# Calculated density of states near the Fermi level and net spin moment per atom for crystals that contain silicon

I calculated the density of states near the Fermi level and net spin moment per atom of 12 crystals that contain silicon with r2SCAN in the unnamed plane-wave code, and the results are in the table below.

<table>
<tr><th>crystal</th><th>structure</th><th>DOS within 0.2 eV of the Fermi level (states/eV per atom)</th><th>net moment per atom (μB)</th></tr>
<tr><td>Sc2V2SiGe</td><td>P4mm</td><td>0.5</td><td>0.185</td></tr>
<tr><td>Co2Pt2SiGe</td><td>P-6m2</td><td>0.3</td><td>0.516</td></tr>
<tr><td>V2CoNi2Si4</td><td>P3m1</td><td>0.4</td><td>0.169</td></tr>
<tr><td>TiSi2</td><td>fluorite</td><td>0.7</td><td>0.242</td></tr>
<tr><td>DyTiSi</td><td>P4/nmm</td><td>2.4</td><td>2.040</td></tr>
<tr><td>Ni2Ru2SiGe</td><td>P4mm</td><td>0.5</td><td>0.539</td></tr>
<tr><td>TiCrSiC3</td><td>P3m1</td><td>0.2</td><td>0.333</td></tr>
<tr><td>CoMoSi4</td><td>Cmmm</td><td>0.4</td><td>0.328</td></tr>
<tr><td>YTiSi</td><td>P4/nmm</td><td>0.5</td><td>0.146</td></tr>
<tr><td>CuSiO3</td><td>Imm2</td><td>0.2</td><td>0.200</td></tr>
<tr><td>CoPdRu2Si2</td><td>P-6m2</td><td>0.8</td><td>0.122</td></tr>
<tr><td>MnCoOsSi</td><td>F-43m</td><td>0.5</td><td>1.002</td></tr>
</table>

In this table, the net spin moment per atom and the density of states near the Fermi level are not related in any clear way. Of all the crystals here, DyTiSi has the largest net spin moment per atom (2.040 μB), while CoPdRu2Si2 has the smallest (0.122 μB).